We report the density, minimum direct gap and effective hole mass of 10 crystals of space group C2/m. The values were obtained from PBE+D3 calculations in CP2K 2026.2.

```
crystal	density (g/cm³)	minimum direct gap (eV)	hole mass (mₑ)
NaTlSb2Te4	6.23	0.699	0.2
NaTlSb2Se4	5.94	0.758	0.2
NaTlSb2S4	5.00	0.799	0.3
Cd3Bi2S2Cl8	4.55	2.651	1.8
Zn3Bi2S2Cl8	4.36	2.680	1.6
GeSnF8	4.30	3.206	3.6
La2LuAlO6	7.43	3.859	1.4
CaMgCl4	2.26	4.639	1.1
Li2AlGaO4	4.25	4.876	1.1
AlCl3	2.45	5.121	1.6
```

The minimum direct gap is largest for AlCl3 and smallest for NaTlSb2Te4. In most cases, the crystals with the larger minimum direct gap have the lower density. The tendency does not hold for La2LuAlO6 and NaTlSb2S4. Although La2LuAlO6 has a larger minimum direct gap, 3.859 eV compared with 0.799 eV, its density of 7.43 g/cm³ is higher than the 5.00 g/cm³ of NaTlSb2S4. The 3 crystals that contain sodium have a mean minimum direct gap of 0.752 eV, compared with 3.862 eV for the others. In the series NaTlSb2S4 0.799 eV, NaTlSb2Se4 0.758 eV, NaTlSb2Te4 0.699 eV, one element moves down a group of the periodic table, and the minimum direct gap falls at each step.